Calculated distance to the site's neighbours and change in volume per atom of point defects in crystals that contain tin

Using PBEsol in CP2K 2026.2, distance to the site's neighbours and change in volume per atom were calculated for 11 point defects in crystals that contain tin, and the table gives the results.

```
crystal,crystal structure,defect,mean distance to neighbours (Å),change in volume (%)
SnTe,rock salt,"I-doped, cell of 32 atoms",3.3120,1.079
KSnO3,P4mm,12.5% Pb,2.1414,1.016
ZnNiSn2,P-3m1,"11.1% Ag, −2% biaxial strain in the (0001) plane",2.7933,0.901
Si5SnC6,P3m1,5% Ga,2.0241,0.655
Ca3SnO,Pm-3m,25% Bi,3.4426,0.459
TiNiSn,I-4m2,"12.5% Nb, +0.75% biaxial strain in the (001) plane",2.5653,0.217
ZnSnSb2,I-42d,"Ge-doped, cell of 40 atoms",2.7243,-0.987
Sn4As3,R-3m,16.7% P,2.8262,-1.271
GeSn2Te2Se,P3m1,"Cu-doped, cell of 24 atoms",2.4036,-1.840
Cd2SnSe3,P-3m1,"Li-doped, cell of 24 atoms",2.8763,-3.088
GeSn4C3,P-43m,12.5% Ga,2.1995,-3.309
```

In this table the distance to the site's neighbours and the change in volume per atom show no clear relation. The change in volume per atom is largest for I-doped SnTe (1.079 %) and smallest for GeSn4C3 with 12.5% Ga (-3.309 %).